Here are 9 crystals of three elements with their formation energy and mean nearest-neighbour distance. None of these numbers were measured. They come from rVV10 calculations run in Quantum ESPRESSO. One column needs no calculation. The mean atomic mass comes straight from the formula.

| crystal | formation energy (eV/atom) | mean atomic mass (u) | mean nearest-neighbour distance (Å) |
|---|---|---|---|
| B3SbN2 (P6_3/mmc) | 1.421 | 30 | 1.82 |
| ZnCdCl4 (P2/m) | -1.266 | 53 | 2.54 |
| NbVN2 (P-6m2) | -1.151 | 43 | 2.15 |
| Bi4TeSe5 (Cm) | -0.335 | 136 | 2.97 |
| SiGeP2 (P3m1) | -0.060 | 41 | 2.33 |
| SiPbAs2 (R3m) | 0.128 | 96 | 2.50 |
| YSiTe3 (P-31m) | -0.720 | 100 | 2.64 |
| Ge2SeS (Pmn2_1) | -0.343 | 64 | 2.54 |
| MoBrN (P-6m2) | 0.096 | 63 | 2.39 |

There is a clear trend. A higher mean atomic mass tends to come with a larger mean nearest-neighbour distance. A few crystals may break it. Not every crystal fits. SiPbAs2 has a higher mean atomic mass than ZnCdCl4, 96 u against 53 u. Yet its mean nearest-neighbour distance is smaller, 2.50 Å against 2.54 Å. The mean nearest-neighbour distance ranges from 1.82 Å for B3SbN2 up to 2.97 Å for Bi4TeSe5.